Data set: Debye temperature and volume per atom of crystals that contain rubidium

Each row of the table corresponds to one of 7 crystals that contain rubidium and gives its Debye temperature and volume per atom. The values were calculated with PBEsol using the unnamed code.

```
crystal,structure,elastic Debye temperature (K),volume per atom (Å³)
Rb2Au2IBr5,P1,99,33.50
Rb5KF6,C2/m,239,21.50
RbMnF3,cubic perovskite,356,14.89
RbKW2O6,Fm-3m,588,12.20
Rb2KF3,C2/c,252,20.96
CsRbK2Nb4O12,I4/mmm,653,13.04
Rb2KNb3O9,P3m1,371,13.22
```

A higher Debye temperature mostly goes together with a smaller volume per atom in this set, with some exceptions. Set against RbKW2O6, CsRbK2Nb4O12 breaks the pattern: with 653 K its Debye temperature is higher than the 588 K of RbKW2O6, but with 13.04 Å³ its volume per atom is larger than the 12.20 Å³ of RbKW2O6. Of all entries, Rb2Au2IBr5 has the largest volume per atom, at 33.50 Å³, while RbKW2O6 has the smallest volume per atom, at 12.20 Å³.